Below are the longitudinal speed of sound and lattice parameter a of 15 crystals with the half-Heusler structure, all calculated with PET-OMat-S in UPET.

| crystal | longitudinal speed of sound (km/s) | a (Å) |
|---|---|---|
| InAuSn | 2.75 | 6.743 |
| BaSrSn | 3.01 | 8.249 |
| MgAgSn | 3.54 | 6.557 |
| HfAlPd | 3.73 | 6.198 |
| HfNiPb | 4.09 | 6.202 |
| HfCoBi | 4.11 | 6.197 |
| TaInPt | 4.17 | 6.265 |
| NaZnP | 4.47 | 6.144 |
| TaIrGe | 4.51 | 6.024 |
| TaIrSn | 4.55 | 6.229 |
| TaIrSi | 4.91 | 5.952 |
| NiMoSi | 5.20 | 5.586 |
| CoPdSi | 5.62 | 5.505 |
| CoSiGe | 5.88 | 5.514 |
| TiCoAs | 6.20 | 5.608 |

- Crystals with a higher longitudinal speed of sound mostly have a smaller lattice parameter a, though not in every case.
- TaInPt and HfAlPd go the other way. The longitudinal speed of sound is 4.17 km/s for TaInPt and 3.73 km/s for HfAlPd, so higher for TaInPt, but the lattice parameter a of TaInPt is larger, 6.265 Å against 6.198 Å.
- TaIrSn and HfCoBi are another exception: TaIrSn has the higher longitudinal speed of sound (4.55 km/s against 4.11 km/s), yet its lattice parameter a is larger than that of HfCoBi (6.229 Å against 6.197 Å).
- In the series TaIrSi 4.91 km/s, TaIrGe 4.51 km/s, TaIrSn 4.55 km/s, only one element changes, moving down its group, but the longitudinal speed of sound does not move in one direction.
- The 4 crystals that contain cobalt have a mean longitudinal speed of sound of 5.45 km/s, and the others one of 4.08 km/s.